# The change in volume per atom and density of states near the Fermi level of point defects in crystals that contain calcium

The table below lists the change in volume per atom and density of states near the Fermi level of 17 point defects in crystals that contain calcium, calculated with PBEsol in the unnamed plane-wave code.

| crystal | crystal structure | defect | change in volume (%) | DOS within 0.4 eV of the Fermi level (states/eV per atom) |
|---|---|---|---|---|
| CaPbH4 | Pmn2_1 | Na-doped, cell of 24 atoms | −2.13 | 0.07 |
| CaYMg4 | F-43m | Mn-doped, cell of 24 atoms | −1.82 | 0.86 |
| CaLiSn | P-6m2 | Ni-doped, cell of 36 atoms | −1.19 | 0.50 |
| CaCu2O3 | Pmmn | 8.33% H | −1.08 | 0.28 |
| Ca3NbO4 | Pm-3m | Na-doped, cell of 32 atoms | −1.00 | 0.38 |
| Ca3As2P | P-62m | Li-doped, cell of 36 atoms | −0.79 | 0.19 |
| CaB3C3 | R3m | Ce-doped, cell of 28 atoms | −0.57 | 0.30 |
| Ca2In8Ag | P4/mmm | Ge-doped, cell of 44 atoms | −0.56 | 0.43 |
| Ca5Si3 | I4/mcm | Ni-doped, cell of 32 atoms | −0.48 | 0.48 |
| CaHg | Cmmm | Ga-doped, +1% biaxial strain in the (110) plane, cell of 32 atoms | −0.28 | 0.60 |
| CaPd5 | P6/mmm | Na-doped, +1.6% biaxial strain in the (0001) plane, cell of 36 atoms | −0.13 | 0.85 |
| Ca3InO | Pm-3m | 16.7% Na | −0.08 | 0.50 |
| CaSi2 | R-3m | 6.25% Sb, −1.2% biaxial strain in the (0001) plane | 1.05 | 0.29 |
| CaAl2 | cubic Laves | Pb-doped, cell of 48 atoms | 1.16 | 0.49 |
| CaZnNiP2 | I-4m2 | Pt-doped, cell of 25 atoms | 1.56 | 0.39 |
| Ca3Ga8 | Immm | Sn-doped, cell of 33 atoms | 1.84 | 0.32 |
| CaMgSi2Ge2 | R3m | Bi-doped, cell of 24 atoms | 3.57 | 0.30 |

Within this set, the change in volume per atom does not follow the density of states near the Fermi level in any clear way.